Here we look at 14 crystals that contain phosphorus. For each one, the table gives the bulk modulus and elastic constant C33, calculated with PET-MAD-S 1.6 using UPET.

| crystal | structure | bulk modulus (GPa) | C33 (GPa) |
|---|---|---|---|
| Rb4PBr | P-6m2 | 12.5 | 16 |
| NaCdP | P6_3mc | 31.8 | 38 |
| In5BiSb3P | R3m | 44.2 | 83 |
| AlIn4Sb3P2 | R3m | 51.1 | 97 |
| In2SbP | R3m | 51.6 | 99 |
| CdPbP2 | I-42d | 56.4 | 75 |
| Al5Sb2As2P | R3m | 61.4 | 128 |
| Al4In4SbAs3P4 | R3m | 63.8 | 121 |
| Ga4InAs3P2 | R3m | 65.5 | 138 |
| Al5SbAsP3 | R3m | 70.3 | 148 |
| Al3Ga4As4P3 | R3m | 70.7 | 146 |
| Al2Ga2InP5 | R3m | 76.0 | 159 |
| Al3P2N | P3m1 | 97.4 | 242 |
| GaBP2 | P3m1 | 112.2 | 306 |

As a rule, crystals with a higher bulk modulus also have a higher elastic constant C33, though the rule does not hold in every case. One exception is given by CdPbP2 and AlIn4Sb3P2, with values of bulk modulus of 56.4 GPa and 51.1 GPa and values of elastic constant C33 of 75 GPa and 97 GPa. Here the crystal with the higher bulk modulus, CdPbP2, has the lower elastic constant C33.

The elastic constant C33 spans a range from 16 GPa for Rb4PBr up to 306 GPa for GaBP2. These are the lowest and highest values in the table. The 4 crystals that contain gallium have a mean elastic constant C33 of 187 GPa, while the rest have a mean of 105 GPa.